# Selected point defects in crystals that contain indium and their calculated outward shift of the neighbours and maximum shift of a host atom

The table below lists the outward shift of the neighbours and maximum shift of a host atom of 16 point defects in crystals that contain indium. All values were calculated with PBEsol in VASP 6.6.1.

| crystal | crystal structure | defect | mean outward shift of neighbours (Å) | max. shift of a host atom (Å) |
|---|---|---|---|---|
| In2AsP | P-4m2 | As vacancy, cell of 31 atoms | −0.346 | 0.47 |
| In3SbAsP | Cm | In vacancy (next to 2 As, 1 P and 1 Sb), cell of 35 atoms | −0.406 | 0.62 |
| GaInSbP | R3m | Ga-on-In antisite, −0.75% biaxial strain in the (0001) plane, cell of 28 atoms | −0.137 | 0.14 |
| AlIn4P5 | R3m | P vacancy (site 1 of 5), cell of 29 atoms | −0.301 | 0.37 |
| InAgSe2 | I-42d | In-on-Ag antisite, cell of 32 atoms | 0.070 | 0.12 |
| GaIn2P3 | I-4m2 | Ga-on-In antisite, −1% biaxial strain in the (001) plane, cell of 30 atoms | −0.142 | 0.15 |
| Sc6InN7 | R-3m | Sc vacancy (site 1 of 3), cell of 41 atoms | 0.155 | 0.16 |
| AlInSbP | Pmm2 | P-on-Al antisite, cell of 32 atoms | −0.008 | 0.24 |
| Zn2Al3InO8 | Cm | O vacancy (site 5 of 8), cell of 27 atoms | −0.086 | 0.27 |
| Ga3In2N5 | R3m | N vacancy (site 1 of 5), cell of 29 atoms | −0.107 | 0.16 |
| Al2Ga9InN12 | Cm | Al-on-Ga antisite (site 4 of 6), cell of 24 atoms | −0.046 | 0.05 |
| InTe | rock salt | In vacancy, cell of 31 atoms | 0.015 | 0.03 |
| ZnAlInO4 | Imma | In vacancy, cell of 27 atoms | 0.060 | 0.09 |
| Ga2InSb3 | Cm | In vacancy (site 2 of 2), cell of 23 atoms | −0.407 | 0.59 |
| AlInO3 | C2/m | Al-on-In antisite, cell of 30 atoms | −0.179 | 0.24 |
| Al4GaInN6 | P3m1 | In-on-Al antisite (site 1 of 4), cell of 36 atoms | 0.200 | 0.21 |

Of all the entries, the In vacancy in In3SbAsP shows the largest maximum shift of a host atom (0.62 Å), while the In vacancy in InTe shows the smallest maximum shift of a host atom (0.03 Å). As a rule, though with some deviations, the crystals whose maximum shift of a host atom is larger are those whose outward shift of the neighbours is smaller. One deviation concerns the In-on-Al antisite in Al4GaInN6 and the Al-on-Ga antisite in Al2Ga9InN12. The maximum shift of a host atom is larger for the In-on-Al antisite in Al4GaInN6, at 0.21 Å against 0.05 Å, but the outward shift of the neighbours of the In-on-Al antisite in Al4GaInN6, 0.200 Å, is larger than that of the Al-on-Ga antisite in Al2Ga9InN12, −0.046 Å. On average, the maximum shift of a host atom is 0.40 Å for the 4 crystals that contain antimony and 0.19 Å for the others.